### Volume per atom, formation energy, Poisson's ratio and elastic constant C12 of crystals of space group Fm-3m

The table lists volume per atom, formation energy, Poisson's ratio and elastic constant C12 for 8 crystals of space group Fm-3m. All values were calculated with SevenNet-l3i5 in SevenNet.

```
crystal    volume per atom (Å³)  formation energy (eV/atom)  Poisson's ratio  C12 (GPa)
Cs2WCl6                  32.900                       -1.47             0.34        8.2
Rb2WCl6                  30.178                       -1.43             0.35        9.4
K2WCl6                   28.363                       -1.41             0.35        9.9
Ta3Nb                    18.327                        0.00             0.46      170.5
BaSrZr2O6                15.103                       -3.21             0.26       75.7
Sr2TiPbO6                13.941                       -2.37             0.31       91.8
NaHf2BiO6                13.884                       -2.53             0.31       85.8
Ca2MgTeO6                12.263                       -2.22             0.24       68.9
```

A higher formation energy mostly goes with a higher Poisson's ratio here. Against this trend, the Poisson's ratio of Ca2MgTeO6 (0.24) is lower than that of NaHf2BiO6 (0.31), even though the formation energy of Ca2MgTeO6 (-2.22 eV/atom) is higher than that of NaHf2BiO6 (-2.53 eV/atom). At 0.46, the Poisson's ratio of Ta3Nb is the highest in the table. The lowest is that of Ca2MgTeO6, at 0.24. The 4 crystals that contain oxygen have a mean Poisson's ratio of 0.28, the others a mean of 0.38.